We calculated the effective electron mass and minimum direct gap of 6 crystals that contain germanium with HLE17, using VASP, and the results are collected in the table. The crystal structures were relaxed beforehand with r2SCAN. The column for mean atomic mass is determined by the formula alone, not by the calculations.

| crystal | electron mass (mₑ) | minimum direct gap (eV) | mean atomic mass (u) |
|---|---|---|---|
| Si4GeC5 (P3m1) | 0.40 | 3.797 | 24.50 |
| Ca6GeO8 (Fm-3m) | 0.54 | 3.911 | 29.41 |
| GeO2 (P3_121) | 0.52 | 4.251 | 34.88 |
| Sr6GeO8 (Fm-3m) | 0.48 | 3.123 | 48.42 |
| Ba6GeO8 (Fm-3m) | 0.51 | 2.200 | 68.31 |
| GeSe2 (P3_121) | 0.83 | 1.450 | 76.86 |

As a rule, though not a strict one, the crystals with a higher mean atomic mass are those with a smaller minimum direct gap. The tendency does not always hold. For GeO2 the mean atomic mass is 34.88 u, for Si4GeC5 it is 24.50 u. The minimum direct gap of GeO2 is 4.251 eV, which is larger than the 3.797 eV of Si4GeC5.